The following table contains calculated values: the mean nearest-neighbour distance, effective electron mass, formation energy and effective hole mass of 10 crystals of space group P-43m, obtained with r2SCAN in the unnamed plane-wave code. Whether all of these crystals can actually be made is not shown by calculations of this kind, and some of them exist only on paper.

```
crystal      mean nearest-neighbour distance (Å)  electron mass (mₑ)  formation energy (eV/atom)  hole mass (mₑ)
Lu3YNi4Sb4                                  2.70                 0.7                      -0.970             0.2
K7LiO4                                      2.66                 0.4                      -1.148             4.1
Ag4Br3Cl                                    2.64                 0.3                      -0.534             0.7
Zr3TiCo4Sb4                                 2.59                 1.7                      -0.739             1.3
ZrTi3Co4Sb4                                 2.55                 1.9                      -0.684             1.2
Si5Sn3                                      2.48                 0.2                       0.145             0.2
Ti4Ni3PtGe4                                 2.46                 0.8                      -0.792             0.7
Cu4Br3Cl                                    2.37                 0.2                      -0.452             0.7
Y3GaN4                                      2.12                 0.3                      -1.278             1.5
KLi7O4                                      2.07                 0.6                      -1.652             3.2
```

- As the formation energy increases, the effective hole mass mostly decreases.
- An exception is ZrTi3Co4Sb4. Its formation energy of -0.684 eV/atom exceeds the -0.970 eV/atom of Lu3YNi4Sb4, but its effective hole mass, 1.2 mₑ, is larger than that of Lu3YNi4Sb4, 0.2 mₑ.
- The formation energy ranges from -1.652 eV/atom for KLi7O4 to 0.145 eV/atom for Si5Sn3.